The change in volume per atom, distance to the site's neighbours and density of states near the Fermi level shown for these 13 point defects in crystals that contain germanium are calculated values, obtained with PBE in VASP.

| crystal | crystal structure | defect | change in volume (%) | mean distance to neighbours (Å) | DOS within 0.4 eV of the Fermi level (states/eV per atom) |
|---|---|---|---|---|---|
| SnGeSiC | P3m1 | 11.1% N | 0.42 | 1.84 | 0.13 |
| Si4GeSnC4 | P3m1 | B-doped, cell of 30 atoms | 1.57 | 2.01 | 0.08 |
| CaBe2Ge2 | P4/nmm | 25% Ga | -0.88 | 2.43 | 0.17 |
| Ge3Sn | P3m1 | 11.1% P | -1.67 | 2.46 | 0.16 |
| NiPd2RuGe2 | P-4m2 | Fe-doped, cell of 24 atoms | -0.93 | 2.49 | 0.67 |
| SiGe4Sn3 | P-43m | 6.25% P | 0.10 | 2.59 | 0.14 |
| Si3Ge | C2 | 12.5% Sb | 1.36 | 2.64 | 0.19 |
| MoSiGe | I4mm | 11.1% Cu | -0.40 | 2.66 | 0.32 |
| WSiGe | I4mm | Ga-doped, cell of 27 atoms | -0.02 | 2.70 | 0.22 |
| NiPtGe | Pmmn | 25% Cu | 1.30 | 2.71 | 0.46 |
| Pt3IrSi3Ge | Pm | 8.33% Ga | 0.90 | 2.74 | 0.27 |
| Si3GeSn4 | Pm | 12.5% Sb | 1.05 | 2.75 | 0.21 |
| BaSrZn2Ge2 | P-6m2 | La-doped, cell of 24 atoms | -2.52 | 3.46 | 0.43 |

Of all the crystals listed, La-doped BaSrZn2Ge2 has the largest distance to the site's neighbours (3.46 Å) and SnGeSiC with 11.1% N the smallest distance to the site's neighbours (1.84 Å). In most rows, density of states near the Fermi level and distance to the site's neighbours move together: a higher density of states near the Fermi level usually comes with a larger distance to the site's neighbours. Fe-doped NiPd2RuGe2 and Si3GeSn4 with 12.5% Sb do not fit the pattern. The density of states near the Fermi level of Fe-doped NiPd2RuGe2, 0.67 states/eV per atom, is higher than that of Si3GeSn4 with 12.5% Sb, 0.21 states/eV per atom, but its distance to the site's neighbours is smaller: 2.49 Å versus 2.75 Å. The 5 crystals that contain tin have a mean distance to the site's neighbours of 2.33 Å, against 2.73 Å for the rest.